Minimum direct gaps of crystals of space group Imm2

I calculated the minimum direct gaps of 11 crystals of space group Imm2 with HSE06 in VASP, and the table below lists the results. I used structures relaxed beforehand with PBE. The mean atomic mass is fixed by the formula, so it is not part of the calculated results.

```
crystal      minimum direct gap (eV)  mean atomic mass (u)
GeBi2Te3Se                       0.3                   136
MgPb2SeS2                        1.7                    97
Al2GaIn2Sb5                      0.8                    96
Sc2GeTe3Se                       1.0                    89
AlIn2AsP2                        1.7                    66
Si2Sn                            1.3                    58
LaAl2BiO6                        4.5                    50
ScTa2AlO8                        4.3                    47
NaLaZr2O6                        5.4                    44
AlGaInN3                         2.3                    42
Ge2N2O                           4.3                    38
```

NaLaZr2O6 has the largest minimum direct gap in the table (5.4 eV), and GeBi2Te3Se has the smallest minimum direct gap (0.3 eV). As a rough rule, a larger minimum direct gap comes with a lower mean atomic mass in these crystals. I note LaAl2BiO6 as an exception. Against AlGaInN3, it has the larger minimum direct gap (4.5 eV against 2.3 eV), while its mean atomic mass is higher (50 u against 42 u). Mean minimum direct gap: 4.6 eV over the 4 crystals that contain oxygen, 1.3 eV over all others.